# Calculated mean nearest-neighbour distance and formation energy for crystals that contain vanadium

The table covers 14 crystals that contain vanadium. Its columns give the mean nearest-neighbour distance and formation energy, computed with PBEsol in VASP 6.6.1. Bear in mind that the mean atomic mass is not a computed value. The formula fixes it.

```
crystal	structure	mean nearest-neighbour distance (Å)	mean atomic mass (u)	formation energy (eV/atom)
V10SiPbB4	I422	2.1811	49.25	-0.4820
La2VCuO6	P4/mmm	2.0407	48.83	-2.6472
Ca2VInO6	P4/mmm	2.0708	34.19	-2.3330
VTe	Cmcm	2.7570	89.27	-0.2019
Cs4VGaCl12	R-3m	2.5620	59.87	-1.5635
HfNb2VN4	P2/m	2.1488	58.91	-1.3799
HfV4N5	I4/m	1.9745	45.23	-1.3599
V3Ni8Mo	C2/m	2.4884	59.86	-0.2271
TaVP2O10	Cm	1.5718	32.42	-2.4135
V2GaBiO8	P-1	1.8151	42.38	-2.0667
TiNbV2S8	Pm	2.2808	41.59	-0.8803
VCrB2	C2/m	1.9686	31.14	-0.7380
Ca3VSe4	Pm-3m	2.8591	60.88	-1.5297
V2Si	P6_3/mmc	2.4460	43.32	-0.4160
```

Ca3VSe4 has the largest mean nearest-neighbour distance in the table, at 2.8591 Å. TaVP2O10 has the smallest mean nearest-neighbour distance, at 1.5718 Å. Compare the mean nearest-neighbour distance with the mean atomic mass. In most cases the crystal whose mean nearest-neighbour distance is larger also has the higher mean atomic mass. Compare TiNbV2S8 and La2VCuO6. TiNbV2S8 has the larger mean nearest-neighbour distance, 2.2808 Å against 2.0407 Å. But its mean atomic mass, 41.59 u, is lower than the 48.83 u of La2VCuO6.